Calculations with PET-OMAD-S in UPET 0.3.1 yield the elastic constant C11, heat capacity at 300 K, volume per atom and Grüneisen parameter for 11 crystals of space group Pm-3m. These values make up the table.

```
crystal,C11 (GPa),isobaric heat capacity at 300 K (J/(K·mol of atoms)),volume per atom (Å³),Grüneisen parameter at 300 K
YRh3C,324.12,22.55,13.975,1.96
Sc3TiN4,486.28,18.55,10.571,1.81
ZrHf3N4,575.88,19.74,11.466,1.63
Y3PbC,180.13,23.21,22.912,1.61
MgNi3B,331.57,21.18,11.147,1.59
Ti4C3N,544.12,17.49,9.715,1.48
Sc3PbB,191.12,22.22,19.829,1.33
Sc3TlC,212.77,22.04,18.207,1.18
La3InN,124.55,24.31,26.467,1.06
Y3InC,166.48,23.10,23.031,0.96
Sc3InB,156.86,22.54,19.924,0.77
```

The Grüneisen parameter broadly follows the elastic constant C11. Ti4C3N and YRh3C form an exception. The elastic constant C11 of Ti4C3N (544.12 GPa) is higher than that of YRh3C (324.12 GPa). Even so, the Grüneisen parameter of Ti4C3N (1.48) is smaller than that of YRh3C (1.96). Averaged over the 3 crystals that contain indium, the Grüneisen parameter is 0.93. For the remaining crystals the mean is 1.57. Among these crystals, YRh3C reaches the largest Grüneisen parameter. The crystal with the smallest Grüneisen parameter is Sc3InB.